### Films that contain aluminium: surface energy and mean nearest-neighbour distance

I run MACE-MPA-0 calculations in MACE for 7 films that contain aluminium, and the table shows the resulting surface energy and mean nearest-neighbour distance.

| crystal | crystal structure | film | surface energy (J/m²) | mean nearest-neighbour distance (Å) |
|---|---|---|---|---|
| TiAl(11-20) | WC type | 4.3 Å | 1.6 | 2.68 |
| AlWN2(11-20) | P3m1 | 5.9 Å | 1.5 | 1.90 |
| Al4GeO8(001) | C2/m | 15.1 Å | 1.3 | 1.80 |
| Al5Ni2(11-20) | R-3m | 5.6 Å | 1.2 | 2.43 |
| Al4CuRu(11-20) | R-3m | 4.1 Å | 1.2 | 2.48 |
| Al2NiAg(11-20) | R-3m | 7.0 Å | 1.1 | 2.51 |
| Al6Cu(100) | C2/m | 5.6 Å | 0.8 | 2.62 |

Sorting by surface energy does not bring the mean nearest-neighbour distance into any clear order in this set. The mean nearest-neighbour distance is largest for TiAl(11-20), at 2.68 Å, and smallest for Al4GeO8(001), at 1.80 Å.